Computed values for crystals that contain magnesium: longitudinal speed of sound, bulk modulus and elastic constant C11

For 7 crystals that contain magnesium, we collect here the longitudinal speed of sound, bulk modulus and elastic constant C11 as calculated with PET-MAD-S 1.6 using UPET.

```
crystal             longitudinal speed of sound (km/s)  bulk modulus (GPa)  C11 (GPa)
MgHg4Se5 (I-4m2)                                  3.02                46.2       68.8
MgCd3 (Cu3Au type)                                3.07                50.1       74.2
LaYMgOs (F-43m)                                   3.36                61.3       96.7
Mg3Hg2Se5 (I-4m2)                                 3.63                47.0       72.2
Mg2GeSnP4 (I-4)                                   5.64                62.4       91.9
RbNaMg2F6 (P4/mmm)                                6.26                78.7      148.4
MgHf3N4 (Pm-3m)                                   6.48               243.5      532.3
```

Broadly, crystals with a higher elastic constant C11 also tend to have a higher bulk modulus. LaYMgOs does not fit this tendency: its elastic constant C11 is higher than that of Mg2GeSnP4 (96.7 GPa against 91.9 GPa), yet its bulk modulus is lower (61.3 GPa against 62.4 GPa).